## Films that contain silicon: surface energy and mean nearest-neighbour distance

Values of surface energy and mean nearest-neighbour distance were computed with PET-OMat-S in UPET 0.3.1 for 11 films that contain silicon. They are listed below.

| crystal | crystal structure | film | surface energy (J/m²) | mean nearest-neighbour distance (Å) |
|---|---|---|---|---|
| Si3Ge2SnC2(11-20) | P3m1 | 3.6 Å | 0.58 | 1.97 |
| Si3C(11-20) | P3m1 | 6.8 Å | 0.73 | 1.98 |
| Si2GeSnC2(11-20) | P3m1 | 6.9 Å | 0.86 | 1.98 |
| TiSi(010) | Cmmm | 16.7 Å | 1.03 | 2.64 |
| ZrPtSi2(110) | Pmn2_1 | 10.0 Å | 1.08 | 2.51 |
| CoSi2(111) | fluorite | 18.6 Å | 1.28 | 2.31 |
| CoNiSi4(100) | P4/nmm | 5.7 Å | 1.51 | 2.31 |
| VSi2(0001) | P6_222 | 6.3 Å | 1.99 | 2.48 |
| HfPtSi(010) | Pnma | 7.8 Å | 2.13 | 2.53 |
| TaSi3C4(11-20) | P3m1 | 4.7 Å | 2.21 | 1.85 |
| FeMoSi2(100) | P2_1 | 14.0 Å | 2.59 | 2.35 |

The values show no clear connection between surface energy and mean nearest-neighbour distance.